Listed below are 8 films with (110) faces with their density of states near the Fermi level and work function, as computed with LDA in SIESTA 5.4.2. These calculations used structures relaxed in advance with PBEsol.

| crystal | crystal structure | film | DOS within 0.2 eV of the Fermi level (states/eV per atom) | work function (eV) |
|---|---|---|---|---|
| MnAu4(110) | I4/m | 4.5 Å | 0.3 | 5.130 |
| Al2CuAg(110) | Pmmm | 6.1 Å | 0.3 | 4.461 |
| Al2CuRh(110) | P4/mmm | 6.3 Å | 0.4 | 4.759 |
| MnZn2Au(110) | P4/mmm | 5.9 Å | 0.6 | 4.568 |
| TiW6(110) | C2/m | 13.0 Å | 0.7 | 4.349 |
| Fe2NiPt(110) | Pmmm | 8.5 Å | 0.9 | 5.124 |
| Mn2AlW(110) | Heusler | 6.2 Å | 1.0 | 4.811 |
| Al2CoIr(110) | Heusler | 4.1 Å | 1.1 | 4.972 |

The work function does not vary in any consistent way with the density of states near the Fermi level among these crystals.